**Formation energy and lattice parameter a of crystals of space group Pm-3m that contain oxygen**

For 17 crystals of space group Pm-3m that contain oxygen, I calculated formation energy and lattice parameter a with r2SCAN in the unnamed plane-wave code, and the table collects them.

```
crystal  formation energy (eV/atom)  a (Å)
Lu4O                          −1.12  4.790
Zr4O                          −1.20  4.550
La4O                          −1.20  5.202
Y3ScO                         −1.21  4.875
Lu3MgO                        −1.23  4.684
Ba3GaO                        −1.29  5.428
Ca3ZnO                        −1.33  4.803
Sr3GaO                        −1.37  5.121
Ca3GaO                        −1.51  4.774
SrPb3O4                       −1.53  5.199
Sc3ZnO                        −1.54  4.346
Sr3GeO                        −1.58  5.044
Sc3InO                        −1.64  4.434
Sc3GaO                        −1.66  4.337
VBe3O4                        −2.06  3.898
Sr3NiO4                       −2.26  4.980
Zr3VO8                        −3.27  5.009
```

- The largest lattice parameter a in the table belongs to Ba3GaO at 5.428 Å, and the smallest to VBe3O4 at 3.898 Å.
- No clear trend links lattice parameter a to formation energy in this set.
- In the series Ca3GaO 4.774 Å, Sr3GaO 5.121 Å, Ba3GaO 5.428 Å, each step down the group increases the lattice parameter a.